**Crystals of space group Pmmm: mean nearest-neighbour distance, lattice parameter c and Fermi velocity**

LDA calculations in the unnamed plane-wave code gave the mean nearest-neighbour distance, lattice parameter c and Fermi velocity listed here for 11 crystals of space group Pmmm.

| crystal | mean nearest-neighbour distance (Å) | c (Å) | mean Fermi velocity (×10⁵ m/s) |
|---|---|---|---|
| Mn2CoRu | 2.4299 | 4.0946 | 2.5 |
| FeCoNiPt | 2.5171 | 3.6452 | 3.6 |
| Mn2CoPd | 2.4680 | 4.0996 | 2.4 |
| NiCuPdSn | 2.6251 | 3.9292 | 6.1 |
| NiCuPdSb | 2.6273 | 3.9826 | 4.6 |
| Mn2FeCo | 2.3708 | 3.9530 | 2.2 |
| Ti2SiGe | 2.5938 | 4.2915 | 4.0 |
| MnInNiRh | 2.6239 | 4.0303 | 4.3 |
| CoNiCuPt | 2.5293 | 3.6146 | 2.5 |
| InNiCuPd | 2.6178 | 3.9244 | 5.1 |
| MnCoNiPt | 2.5139 | 3.6324 | 2.8 |

Broadly, mean nearest-neighbour distance and Fermi velocity rise together, so a larger mean nearest-neighbour distance usually means a higher Fermi velocity. The trend fails for CoNiCuPt against MnCoNiPt. With the larger mean nearest-neighbour distance (2.5293 Å against 2.5139 Å), CoNiCuPt has the lower Fermi velocity (2.5 ×10⁵ m/s against 2.8 ×10⁵ m/s). At the extremes of Fermi velocity stand NiCuPdSn with 6.1 ×10⁵ m/s and Mn2FeCo with 2.2 ×10⁵ m/s. Not all of these crystals need be makeable: such calculations do not show this, and some exist only on paper.